Listed below are the formation energy and density of 14 crystals that contain zirconium, as calculated with SCAN in VASP. The mean atomic mass listed in the table is obtained from the formula alone, not from the calculations.

```
crystal     structure  formation energy (eV/atom)  density (g/cm³)  mean atomic mass (u)
ZrWGe            P3m1                      0.0984           10.439                   116
ZrPb3          I4/mmm                     −0.0479           11.223                   178
Zr2CuSb3        P-4m2                     −0.5264            7.803                   102
ZrGa3          I4/mmm                     −0.5657            7.319                    75
Zr2GaSb3        P-4m2                     −0.6603            7.695                   103
Zr2HfMoSi4         Pm                     −0.6775            7.221                    71
Zr2W3N5         P-6m2                     −0.8229           12.228                    80
Zr2Mo3N5         R-3m                     −0.8852            8.309                    54
Zr3As4          I-43d                     −1.0488            7.077                    82
ZrHfSe4          Cmmm                     −1.3593            6.212                    98
Zr3CN2          P-3m1                     −1.7171            7.011                    52
ZrTiPb2O6        Pmm2                     −2.6544            7.855                    65
ZrSiO4         Pmn2_1                     −3.1766            4.953                    31
ZrO2         P4_2/nmc                     −3.8244            6.057                    41
```

- The highest density in the table is found for Zr2W3N5 (12.228 g/cm³), and the lowest density for ZrSiO4 (4.953 g/cm³).
- In most cases, the formation energy is higher where the density is higher.
- An exception to this tendency is provided by Zr2W3N5 and Zr2CuSb3: Zr2W3N5 has the higher density of the two (12.228 g/cm³ against 7.803 g/cm³), yet its formation energy (−0.8229 eV/atom) is lower than that of Zr2CuSb3 (−0.5264 eV/atom).